# Point defects in crystals that contain niobium: distance to the site's neighbours, substitution energy and density of states near the Fermi level

This screening covers 15 point defects in crystals that contain niobium. For each crystal, the distance to the site's neighbours, substitution energy and density of states near the Fermi level were computed at the PBEsol level using the unnamed code.

\begin{tabular}{lrrrrr}
\hline
crystal & crystal structure & defect & mean distance to neighbours (Å) & substitution energy (eV) & DOS within 0.4 eV of the Fermi level (states/eV per atom) \\
\hline
TaNbN2 & P-6m2 & O-doped, cell of 48 atoms & 2.233 & -0.49 & 0.172 \\
NbN & NiAs type & Re-doped, cell of 36 atoms & 2.136 & 3.79 & 0.205 \\
Hf2Ta3NbC6 & Pm & O-doped, cell of 24 atoms & 2.340 & -3.06 & 0.262 \\
Nb2AsP & Imm2 & S-doped, cell of 36 atoms & 2.541 & -0.97 & 0.273 \\
Nb2Cu3O8 & P-1 & W-doped, cell of 26 atoms & 1.946 & 1.00 & 0.279 \\
NbSi2 & P6\_422 & Ti-doped, cell of 27 atoms & 2.673 & -0.10 & 0.322 \\
Nb2Si3C5 & P3m1 & Ge-doped, cell of 40 atoms & 2.412 & 2.44 & 0.338 \\
TiNb2MoSi8 & C222 & Ga-doped, cell of 24 atoms & 2.831 & 0.35 & 0.379 \\
SrNb3O6 & R3m & Y-doped, cell of 70 atoms & 2.573 & -0.46 & 0.438 \\
Nb5C2N3 & P-6m2 & Si-doped, cell of 40 atoms & 2.383 & 3.05 & 0.458 \\
NbWMo & P3m1 & Ti-doped, cell of 27 atoms & 2.750 & -0.14 & 0.539 \\
Nb3W & Pmmm & Ta-doped, −0.8\% biaxial strain in the (100) plane, cell of 32 atoms & 2.804 & 0.03 & 0.982 \\
NbRu3 & Cu3Au type & Hf-doped, cell of 32 atoms & 2.767 & -0.16 & 1.120 \\
Nb3Sn & Pm-3n & Mo-doped, cell of 32 atoms & 3.032 & 0.08 & 1.128 \\
Nb & bcc & Al-doped, cell of 32 atoms & 2.834 & -0.78 & 1.282 \\
\hline
\end{tabular}

Crystals with a higher density of states near the Fermi level tend to have a larger distance to the site's neighbours. The trend is not strict. The trend does not hold for Si-doped Nb5C2N3 and Ti-doped NbSi2. Si-doped Nb5C2N3 has a higher density of states near the Fermi level than Ti-doped NbSi2 (0.458 states/eV per atom and 0.322 states/eV per atom). Its distance to the site's neighbours of 2.383 Å is still smaller than the 2.673 Å of Ti-doped NbSi2.

Ti-doped NbWMo and Ga-doped TiNb2MoSi8 form another exception. The density of states near the Fermi level of Ti-doped NbWMo (0.539 states/eV per atom) is higher than that of Ga-doped TiNb2MoSi8 (0.379 states/eV per atom). The distance to the site's neighbours of Ti-doped NbWMo (2.750 Å) is, however, smaller than that of Ga-doped TiNb2MoSi8 (2.831 Å). Of all crystals listed, Al-doped Nb has the highest density of states near the Fermi level (1.282 states/eV per atom). O-doped TaNbN2 has the lowest density of states near the Fermi level (0.172 states/eV per atom). The 3 crystals that contain nitrogen have a mean density of states near the Fermi level of 0.278 states/eV per atom. For the others, the mean is 0.612 states/eV per atom. Only neutral defects are included. Their energies assume that atoms are exchanged with the pure elements.